# Table of shear modulus, volume per atom and elastic constant C12 for crystals of two elements

For 11 crystals of two elements, the shear modulus, volume per atom and elastic constant C12 were calculated with HSE06 using the unnamed plane-wave code, and the results are given below. Unlike the other columns, the mean atomic mass comes directly from the formula, not from the calculations.

```
crystal,structure,shear modulus (GPa),volume per atom (Å³),C12 (GPa),mean atomic mass (u)
MgS,wurtzite,20.8,22.7,49,28.2
TaN,WC type,276.5,10.7,215,97.5
HfO2,rutile,109.8,12.6,197,70.2
GaN,rock salt,165.4,9.3,186,41.9
NiGe2,fluorite,36.0,15.3,99,68.0
TaPd,P4/nmm,90.0,16.4,213,143.7
Cu2Mo,P6/mmm,84.4,12.9,133,74.3
NbPt2,I4/mmm,86.7,16.0,272,161.0
SrO,NiAs type,48.1,16.9,67,51.8
Ta3Ir,Pm-3n,145.2,16.9,126,183.8
Lu2C,R-3m,50.4,21.0,45,120.7
```

As a tendency, the shear modulus grows with the elastic constant C12 across these crystals. The tendency does not hold for NbPt2 and GaN. With 272 GPa against 186 GPa, NbPt2 leads in elastic constant C12, while its shear modulus of 86.7 GPa is lower than the 165.4 GPa of GaN. Of all entries, TaN has the highest shear modulus, 276.5 GPa, and MgS the lowest, 20.8 GPa. The mean shear modulus is 170.6 GPa among the 3 crystals that contain tantalum and 75.2 GPa among the others.